**Computed density of states near the Fermi level, lattice parameter a and density for crystals of space group Imm2 that contain carbon**

Using VASP 6.6.1, r2SCAN calculations were carried out for 12 crystals of space group Imm2 that contain carbon. The table holds their calculated density of states near the Fermi level, lattice parameter a and density. The mean atomic mass column followed directly from each formula and was not calculated.

| crystal | mean atomic mass (u) | DOS within 0.2 eV of the Fermi level (states/eV per atom) | a (Å) | density (g/cm³) |
|---|---|---|---|---|
| Si3C | 24.1 | 0.08 | 3.3973 | 2.69 |
| Ti2NbCN2 | 38.1 | 0.35 | 3.0633 | 6.23 |
| HfTaNbC3 | 81.4 | 0.28 | 3.1962 | 11.70 |
| Si5GeC4 | 26.1 | 0.07 | 3.1589 | 3.64 |
| HfTa2W2C5 | 96.8 | 0.38 | 3.1478 | 14.56 |
| TaNbC2 | 74.5 | 0.79 | 3.0534 | 10.69 |
| Si4Ge4SnC | 53.4 | 0.08 | 3.8043 | 4.42 |
| Si4SnC | 40.5 | 0.11 | 3.6666 | 3.63 |
| GePb5C4 | 115.7 | 0.10 | 3.8297 | 9.16 |
| Ti3Nb2C2N3 | 39.5 | 0.40 | 3.0708 | 6.39 |
| Hf2TaC | 137.5 | 0.76 | 3.0686 | 13.78 |
| Si4Ge4PbC | 62.2 | 0.13 | 3.7771 | 5.02 |

The density of states near the Fermi level mostly rose with the density across the table. HfTaNbC3 and Ti3Nb2C2N3 went against this tendency. HfTaNbC3 had the higher density (11.70 g/cm³ against 6.39 g/cm³), yet its density of states near the Fermi level (0.28 states/eV per atom) was lower than that of Ti3Nb2C2N3 (0.40 states/eV per atom). HfTa2W2C5 and TaNbC2 formed a further exception. HfTa2W2C5 had the higher density (14.56 g/cm³ against 10.69 g/cm³), yet its density of states near the Fermi level was lower (0.38 states/eV per atom against 0.79 states/eV per atom).